The table lists the band gap and lattice parameter a of 11 crystals of space group P-62c. All values were calculated with PBEsol in Quantum ESPRESSO.

| crystal | band gap (eV) | a (Å) |
|---|---|---|
| Ca3Ag3As2P | 0.00 | 7.04 |
| Ca3Ag3AsP2 | 0.00 | 6.99 |
| W2MoN3 | 0.00 | 4.93 |
| TiTaWN3 | 0.00 | 5.09 |
| Zr6SiSnB | 0.00 | 7.43 |
| BaAlGaBr2O3 | 2.65 | 5.63 |
| BaInBO3F2 | 3.76 | 5.01 |
| BaAlGaO3F2 | 4.06 | 5.42 |
| BaScBO3F2 | 5.10 | 4.97 |
| BaGaBO3F2 | 5.17 | 4.88 |
| BaAlBO3F2 | 6.27 | 4.88 |

The band gap and the lattice parameter a tend to move in opposite directions. A larger band gap usually goes with a smaller lattice parameter a. BaAlGaO3F2 and W2MoN3 break the pattern. The band gap is 4.06 eV for BaAlGaO3F2 and 0.00 eV for W2MoN3. The lattice parameter a is 5.42 Å for BaAlGaO3F2 and 4.93 Å for W2MoN3, so that of BaAlGaO3F2 is larger. A mean lattice parameter a of 5.13 Å holds for the 6 crystals that contain barium. The other crystals have a mean lattice parameter a of 6.30 Å.